Computed work function and surface energy for films with (110) faces

The table lists the calculated work function and surface energy of 9 films with (110) faces, obtained with PBE in VASP.

```
crystal,crystal structure,film,work function (eV),surface energy (J/m²)
Pt3Ir(110),P4/mmm,4.0 Å,5.709,1.99
CuSnAs2(110),I-42d,4.1 Å,5.032,0.53
CoSi2(110),fluorite,7.6 Å,4.963,1.70
CoSi(110),CsCl type,17.7 Å,4.816,0.88
AlBAs2(110),C2/m,10.5 Å,4.731,0.89
TaNbTc2(110),Heusler,9.0 Å,4.557,2.82
TiTaRu2(110),Heusler,8.8 Å,4.522,2.18
Li2PtSb(110),F-43m,13.5 Å,4.048,0.62
YMg(110),CsCl type,8.1 Å,3.554,0.95
```

The data show no clear connection between the work function and the surface energy. The work function of CuSnAs2(110) (5.032 eV) is close to that of CoSi2(110) (4.963 eV), whereas their surface energy differs clearly, at 0.53 J/m² and 1.70 J/m².